The table below lists the maximum atomic spin moment and maximum gap near the Fermi level of 6 cadmium-doped crystals, calculated with HSE06@PBE in GPAW. All structures were relaxed with PBE before these calculations were carried out.

\begin{tabular}{lrrrr}
\hline
crystal & crystal structure & defect & max. spin moment of an atom (μB) & max. gap near the Fermi level (eV) \\
\hline
GaIn3Se2S2 & Pm & Cd-doped, cell of 32 atoms & 0.08 & 1.603 \\
BaLaGaO4 & P2\_12\_12\_1 & Cd-doped, cell of 28 atoms & 0.16 & 3.767 \\
NaLi7O4 & P-43m & Cd-doped, cell of 48 atoms & 0.13 & 3.807 \\
LiF & I4/mmm & Cd-doped, +0.5\% biaxial strain in the (001) plane, cell of 32 atoms & 0.25 & 5.544 \\
LiHF2 & R-3m & Cd-doped, cell of 64 atoms & 0.28 & 6.134 \\
RbAlF4 & P4/mbm & Cd-doped, cell of 24 atoms & 0.17 & 6.872 \\
\hline
\end{tabular}

- The largest maximum gap near the Fermi level in the table is found for Cd-doped RbAlF4 (6.872 eV), and the smallest maximum gap near the Fermi level for Cd-doped GaIn3Se2S2 (1.603 eV).
- Maximum gap near the Fermi level and maximum atomic spin moment follow each other loosely: the crystals with a larger maximum gap near the Fermi level are mostly those with a larger maximum atomic spin moment.
- An exception is found for Cd-doped NaLi7O4 and Cd-doped BaLaGaO4: Cd-doped NaLi7O4 has the larger maximum gap near the Fermi level of the two (3.807 eV against 3.767 eV), yet its maximum atomic spin moment is smaller (0.13 μB against 0.16 μB).
- Of the crystals listed, 3 contain fluorine. Their mean maximum gap near the Fermi level is 6.183 eV, against 3.059 eV for the remainder.